**How crystals that contain hydrogen compare in mean nearest-neighbour distance and density**

For 9 crystals that contain hydrogen, we calculated the mean nearest-neighbour distance and density with PET-OMAD-S, using UPET 0.3.1, and gathered the results in the table. The mean atomic mass is simply worked out from the formula, not calculated like the other properties.

| crystal | structure | mean nearest-neighbour distance (Å) | mean atomic mass (u) | density (g/cm³) |
|---|---|---|---|---|
| AlH3 | Pnnm | 1.71 | 8 | 1.307 |
| NaZnSiHO4 | P2_12_12_1 | 1.60 | 23 | 3.254 |
| KHS | Pmc2_1 | 1.95 | 24 | 1.315 |
| TiH | P4_2/mmc | 1.85 | 24 | 4.162 |
| Li2HI | P4/mmm | 2.64 | 35 | 2.939 |
| Ba2RuH6 | Fm-3m | 1.97 | 42 | 5.045 |
| Na2HI | P4/mmm | 2.98 | 43 | 2.677 |
| CsKH2 | P4/mmm | 2.99 | 44 | 2.690 |
| K2HI | P4/mmm | 3.33 | 52 | 2.326 |

Of all the crystals here, K2HI has the largest mean nearest-neighbour distance (3.33 Å) and NaZnSiHO4 the smallest (1.60 Å). There is a clear tendency here for a higher mean atomic mass to come with a larger mean nearest-neighbour distance. NaZnSiHO4 and AlH3 go against this trend. NaZnSiHO4 has the higher mean atomic mass (23 u against 8 u), yet its mean nearest-neighbour distance is smaller, at 1.60 Å against 1.71 Å. The series Li2HI 2.64 Å, Na2HI 2.98 Å, K2HI 3.33 Å changes just one element, moving down a group, and the mean nearest-neighbour distance increases at every step.